## Table of crystals that contain lutetium with computed formation energy, elastic constant C33 and minimum optical phonon frequency

The table below lists formation energy, elastic constant C33 and minimum optical phonon frequency for 11 crystals that contain lutetium, all calculated with SevenNet-0 in SevenNet.

```
crystal              formation energy (eV/atom)  C33 (GPa)  min. optical phonon at Γ (cm⁻¹)
LuGaIn2 (P4/mmm)                          -0.38      53.53                               56
PrLuSn6 (P4/mmm)                          -0.44      63.00                               12
LuMn2AlAs (I4mm)                          -0.48     134.66                               95
LuPtBi (P4_2/mmc)                         -0.83     146.20                               57
LuScTe2 (R-3m)                            -1.17      63.86                               76
LaLuGa2O6 (P4/mmm)                        -2.51     304.54                             -177
Cs2LuTa2O8 (P4/mmm)                       -2.52      65.97                             -135
LaLuAl2O6 (P-3m1)                         -3.21     269.38                               85
LuYO3 (R-3c)                              -3.49     157.26                             -197
LuScO3 (P3m1)                             -3.55     169.25                              134
LuYSc2O6 (P-6m2)                          -3.59     208.68                               46
```

If you compare crystals two at a time, the one with the higher elastic constant C33 mostly has the lower formation energy. The tendency does not hold for LaLuGa2O6 compared with LuYO3. Although the elastic constant C33 of LaLuGa2O6 is higher, at 304.54 GPa against 157.26 GPa, its formation energy of -2.51 eV/atom is higher than the -3.49 eV/atom of LuYO3.

The same thing happens with LuMn2AlAs and LuScTe2. Here LuMn2AlAs has the higher elastic constant C33, 134.66 GPa against 63.86 GPa, yet its formation energy is higher: -0.48 eV/atom for LuMn2AlAs and -1.17 eV/atom for LuScTe2. The highest elastic constant C33 in the table belongs to LaLuGa2O6 (304.54 GPa), the lowest to LuGaIn2 (53.53 GPa).

Whenever you see a negative value among the phonon frequencies here, read it as an imaginary frequency. That is the sign that the structure is unstable in this form.